Minimum direct gaps for a set of crystals that contain hafnium

For 12 crystals that contain hafnium, the minimum direct gaps were calculated with HSE06@PBE, using GPAW 26.7.0, and are collected in the table below. Before these calculations, the structures had been relaxed with r2SCAN. The mean atomic mass in the table is fixed by the formula of each crystal, so no calculation is needed for it.

| crystal | structure | minimum direct gap (eV) | mean atomic mass (u) |
|---|---|---|---|
| HfO2 | P4_2/mnm | 5.823 | 70.16 |
| Sr2ZrHfO6 | P4/mmm | 5.678 | 54.09 |
| NaLaHf2O6 | P4/mmm | 5.599 | 61.49 |
| KHf2BiO6 | Amm2 | 5.393 | 70.11 |
| Ba3Zr2HfO9 | P4/mmm | 5.335 | 61.13 |
| Hf2Si2SO7 | Cm | 5.220 | 46.43 |
| Ba2HfO4 | I4/mmm | 5.176 | 73.88 |
| HfAl2PbO6 | I-42m | 4.644 | 53.56 |
| HfWO5 | C2 | 4.302 | 63.19 |
| HfSi2GeO8 | Pmmm | 3.657 | 36.27 |
| HfGe2N4 | Pm | 2.935 | 54.25 |
| NaHf2BiO6 | Fm-3m | 2.447 | 68.49 |

The largest minimum direct gap belongs to HfO2, at 5.823 eV. The smallest minimum direct gap belongs to NaHf2BiO6, at 2.447 eV. No clear connection between the mean atomic mass and the minimum direct gap can be read from this table. The mean atomic mass of Sr2ZrHfO6 (54.09 u) is close to that of HfGe2N4 (54.25 u). Their minimum direct gap, however, differs clearly, at 5.678 eV against 2.935 eV.